Here are calculated elastic constant C11, Debye temperature and density for 13 crystals of space group P-4m2. The calculations were done with PET-OMAD-S in UPET.

| crystal | C11 (GPa) | elastic Debye temperature (K) | density (g/cm³) |
|---|---|---|---|
| ScAlN2 | 288.50 | 618 | 3.4 |
| InB3P4 | 220.85 | 588 | 3.9 |
| GaBP2 | 217.85 | 570 | 3.8 |
| Si7Ge | 158.32 | 513 | 2.8 |
| SiGe2C | 187.35 | 486 | 4.7 |
| Al4AsP3 | 141.88 | 465 | 2.7 |
| Ga3InB2P6 | 177.32 | 459 | 4.2 |
| TiAl2W5 | 426.51 | 374 | 13.9 |
| Si7Ge8Sn | 134.73 | 367 | 4.2 |
| Si5Sn3 | 112.19 | 315 | 4.1 |
| GaInAsP | 116.01 | 293 | 5.0 |
| AlGa2InAs4 | 110.71 | 289 | 5.0 |
| NaLiHgTe2 | 47.22 | 159 | 5.3 |

Of all entries, ScAlN2 has the highest Debye temperature, at 618 K, and NaLiHgTe2 has the lowest, at 159 K. Where the elastic constant C11 is higher, the Debye temperature is usually higher too. One case against the trend: for TiAl2W5 the elastic constant C11 is 426.51 GPa and the Debye temperature is 374 K, for Si7Ge the elastic constant C11 is 158.32 GPa and the Debye temperature is 513 K. The higher elastic constant C11 here comes with the lower Debye temperature.